HSE06 calculations in VASP 6.6.1 gave the band gaps listed here for 10 crystals of space group Pm that contain sulfur. All crystal structures had been relaxed with another method, r2SCAN+D3(BJ), before these runs. The mean atomic mass column is derived from the formula, not computed.

| crystal | mean atomic mass (u) | band gap (eV) |
|---|---|---|
| Re4Te3SeS4 | 111.2 | 0.00 |
| HfPt3Se5S3 | 104.6 | 0.88 |
| In2SeS | 85.2 | 1.49 |
| Mo2TeSe2S | 84.9 | 1.11 |
| Hf2Sn2Se3S5 | 82.6 | 0.45 |
| GeSnSe3S | 76.7 | 0.77 |
| SnSeS | 76.6 | 1.35 |
| ZrSnSe2S2 | 72.0 | 0.49 |
| MoSeS | 69.0 | 1.24 |
| Ti4Te3SeS4 | 65.1 | 0.00 |

The band gap averages 0.37 eV among the 3 crystals that contain tellurium and 0.95 eV among the rest. Across these crystals, mean atomic mass and band gap do not follow each other in any clear way.